The values below are calculated, not measured. They give the mean nearest-neighbour distance and density of states near the Fermi level of 7 crystals of three elements, from PBE runs in VASP 6.6.1.

| crystal | structure | mean nearest-neighbour distance (Å) | DOS within 0.2 eV of the Fermi level (states/eV per atom) |
|---|---|---|---|
| NbGeO3 | Amm2 | 1.9689 | 0.370 |
| SiSnC | Cm | 2.0555 | 0.179 |
| Hf2RuN3 | I4/mmm | 2.1558 | 0.355 |
| ZrHfSi2 | Pmc2_1 | 2.6004 | 0.242 |
| CoRu2W | P4/mmm | 2.6675 | 0.859 |
| NiAu2Sn | F-43m | 2.8282 | 0.564 |
| LaTiPt2 | Heusler | 2.9910 | 1.336 |

- In most cases, a crystal with a higher density of states near the Fermi level also has a larger mean nearest-neighbour distance. This is a tendency, not a law.
- Compare NbGeO3 and ZrHfSi2: density of states near the Fermi level 0.370 states/eV per atom and 0.242 states/eV per atom, mean nearest-neighbour distance 1.9689 Å and 2.6004 Å. Here the crystal with the higher density of states near the Fermi level has the smaller mean nearest-neighbour distance, against the trend.
- The mean nearest-neighbour distance is largest for LaTiPt2 (2.9910 Å) and smallest for NbGeO3 (1.9689 Å).